Films with (11-20) faces: minimum direct gap and ionisation energy

We calculate the minimum direct gap and ionisation energy of 7 films with (11-20) faces with LDA in GPAW and collect the values in the table below. A relaxation with r2SCAN provides the crystal structures used here.

| crystal | crystal structure | film | minimum direct gap (eV) | ionisation energy (eV) |
|---|---|---|---|---|
| TiSi3C4(11-20) | P3m1 | 7.8 Å | 0.76 | 4.91 |
| YTlS2(11-20) | R-3m | 5.9 Å | 1.17 | 4.52 |
| Ca2PI(11-20) | R-3m | 4.3 Å | 1.55 | 4.18 |
| AlP(11-20) | wurtzite | 7.7 Å | 1.89 | 6.01 |
| Si4GeSn(11-20) | P3m1 | 4.0 Å, H-capped | 1.93 | 5.16 |
| Si2Ge(11-20) | P3m1 | 3.9 Å, H-capped | 2.16 | 5.04 |
| Zn2BeS3(11-20) | P3m1 | 5.5 Å | 2.54 | 6.42 |

A larger minimum direct gap tends to go with a higher ionisation energy. Compare Ca2PI(11-20) with TiSi3C4(11-20): Ca2PI(11-20) has the larger minimum direct gap (1.55 eV versus 0.76 eV) but the lower ionisation energy (4.18 eV versus 4.91 eV). Si2Ge(11-20) and AlP(11-20) also break the tendency: Si2Ge(11-20) has the larger minimum direct gap (2.16 eV against 1.89 eV), yet its ionisation energy is lower than that of AlP(11-20) (5.04 eV against 6.01 eV). TiSi3C4(11-20) shows the smallest minimum direct gap, 0.76 eV, and Zn2BeS3(11-20) the largest, 2.54 eV.